# Calculated lattice parameter a and density of crystals of space group Pm-3

Calculations with SevenNet-l3i5 in SevenNet 0.13.0 gave the lattice parameter a and density of 10 crystals of space group Pm-3, which are listed in the table. The mean atomic masses were derived from the formulas alone.

```
crystal,a (Å),density (g/cm³),mean atomic mass (u)
V6AlIn,4.9183,6.2,56
V6SiGe,4.7385,6.3,51
V6NiSi,4.6771,6.4,49
Cr6AlSi,4.5570,6.4,46
V6NiGe,4.7234,6.9,55
V6NiSn,4.8202,7.2,60
Nb6CoCu,5.1209,8.4,85
V6FeAu,4.7688,8.6,70
V6FePt,4.7177,8.8,70
Ta6CuAu,5.1982,15.9,168
```

The mean atomic mass mostly rose with the lattice parameter a across the table. V6AlIn and V6FePt went against this tendency. V6AlIn had the larger lattice parameter a (4.9183 Å against 4.7177 Å), yet its mean atomic mass (56 u) was lower than that of V6FePt (70 u). The lattice parameter a was largest for Ta6CuAu, with 5.1982 Å, and smallest for Cr6AlSi, with 4.5570 Å. Averaged over the 3 crystals that contain silicon, the lattice parameter a was 4.6575 Å, against 4.8954 Å for the rest.